**Table: surface energy and work function of films that contain copper**

This table covers 6 films that contain copper. It shows surface energy and work function. These were computed with r2SCAN+SOC, using the unnamed code.

<table>
<tr><th>crystal</th><th>crystal structure</th><th>film</th><th>surface energy (J/m²)</th><th>work function (eV)</th></tr>
<tr><td>Cu3Sn(001)</td><td>Pmmn</td><td>4.8 Å</td><td>0.805</td><td>4.555</td></tr>
<tr><td>Cu2SnTe3(010)</td><td>Imm2</td><td>19.3 Å</td><td>0.300</td><td>4.524</td></tr>
<tr><td>ZnGaCuIr(100)</td><td>I-4m2</td><td>7.6 Å</td><td>1.593</td><td>4.515</td></tr>
<tr><td>CuAuSn(100)</td><td>I4/mmm</td><td>4.1 Å</td><td>0.908</td><td>4.346</td></tr>
<tr><td>TaAlCu2(110)</td><td>P4/mmm</td><td>4.0 Å</td><td>1.854</td><td>4.290</td></tr>
<tr><td>YCu2Si2(100)</td><td>I4/mmm</td><td>5.9 Å</td><td>1.781</td><td>4.233</td></tr>
</table>

The surface energy ranges from 0.300 J/m² for Cu2SnTe3(010) to 1.854 J/m² for TaAlCu2(110). As a rule, a higher surface energy comes with a smaller work function. The rule is not strict. Cu3Sn(001) and Cu2SnTe3(010) are one exception. The surface energy of Cu3Sn(001) is higher (0.805 J/m² against 0.300 J/m²). But its work function is larger (4.555 eV against 4.524 eV).